**Point defects in crystals that contain nickel: distance to the site's neighbours, change in volume per atom and density of states near the Fermi level**

We calculated the distance to the site's neighbours, change in volume per atom and density of states near the Fermi level of 11 point defects in crystals that contain nickel with r2SCAN. The calculations used the unnamed code. The table gives the results.

| crystal | crystal structure | defect | mean distance to neighbours (Å) | change in volume (%) | DOS within 0.4 eV of the Fermi level (states/eV per atom) |
|---|---|---|---|---|---|
| NiS | R3m | 6.67% Cu | 2.42 | 0.906 | 0.51 |
| Ni2SiGe | P2_1/m | 25% Co | 2.51 | −1.147 | 0.29 |
| ThInNi | P-62m | 11.1% Pt | 3.01 | 1.171 | 0.55 |
| NiPt3Si4 | P2_1/m | 6.25% Cu | 2.59 | −0.611 | 0.23 |
| Ni3O8 | R-3 | N-doped, cell of 33 atoms | 1.36 | −0.798 | 0.25 |
| Al4Ni3 | C2/m | 16.7% Pd | 2.69 | 2.991 | 0.24 |
| Ni2Ge | P6_3/mmc | Au-doped, cell of 36 atoms | 2.68 | 2.167 | 0.54 |
| Ni3PdSi2Ge2 | Pm | 12.5% Bi | 2.73 | 3.057 | 0.31 |
| FeNi3 | Cu3Au type | Ir-doped, cell of 32 atoms | 2.54 | 1.510 | 0.59 |
| SrNiAgAs2 | I-4m2 | 25% P, +2% biaxial strain in the (001) plane | 2.38 | −1.995 | 0.35 |
| Al3NiCuPt | R3m | Ge-doped, cell of 24 atoms | 2.74 | 1.135 | 0.41 |

- For change in volume per atom, Ni3PdSi2Ge2 with 12.5% Bi stands at the top with 3.057 %. SrNiAgAs2 with 25% P stands at the bottom with −1.995 %.
- A trend links the two properties. When the distance to the site's neighbours is larger, the change in volume per atom is usually larger as well.
- An exception is ThInNi with 11.1% Pt. Its distance to the site's neighbours of 3.01 Å is larger than the 2.69 Å of Al4Ni3 with 16.7% Pd. Its change in volume per atom of 1.171 % is smaller than the 2.991 % of Al4Ni3 with 16.7% Pd.